# Computed maximum atomic spin moment and volume per atom for a set of crystals that contain bismuth

The table lists the maximum atomic spin moment and volume per atom of 10 crystals that contain bismuth, calculated with PBE in VASP 6.6.1. Unlike the other columns, the mean atomic mass needs no calculation beyond the formula.

| crystal | structure | mean atomic mass (u) | max. spin moment of an atom (μB) | volume per atom (Å³) |
|---|---|---|---|---|
| Hf5CoBi3 | P6_3/mcm | 175.37 | 0.0 | 21.75 |
| CaNiBi | Pnma | 102.58 | 0.0 | 22.50 |
| Hf5MnBi2 | I4/mcm | 170.67 | 0.0 | 22.04 |
| Zr12Mn5Bi | Immm | 87.69 | 0.2 | 20.27 |
| ScNi6Bi2 | P3m1 | 90.56 | 0.3 | 14.87 |
| CoPd3Bi4 | Cmc2_1 | 151.76 | 1.0 | 21.27 |
| Fe4NiBi2 | I4/mcm | 100.00 | 2.6 | 16.89 |
| Mn2BiSb | P-6m2 | 110.15 | 3.4 | 21.82 |
| Hf2Mn3CuBi3 | P6_3/mcm | 134.70 | 3.5 | 19.98 |
| InFe2BiO6 | R3 | 53.15 | 3.7 | 12.19 |

As a rule, a larger maximum atomic spin moment goes with a smaller volume per atom, though not in every case. The tendency fails for Mn2BiSb and Zr12Mn5Bi. Although Mn2BiSb has the larger maximum atomic spin moment (3.4 μB against 0.2 μB), its volume per atom is larger (21.82 Å³ against 20.27 Å³). Densities from PBE are usually slightly too low, because its volumes are slightly larger than measured.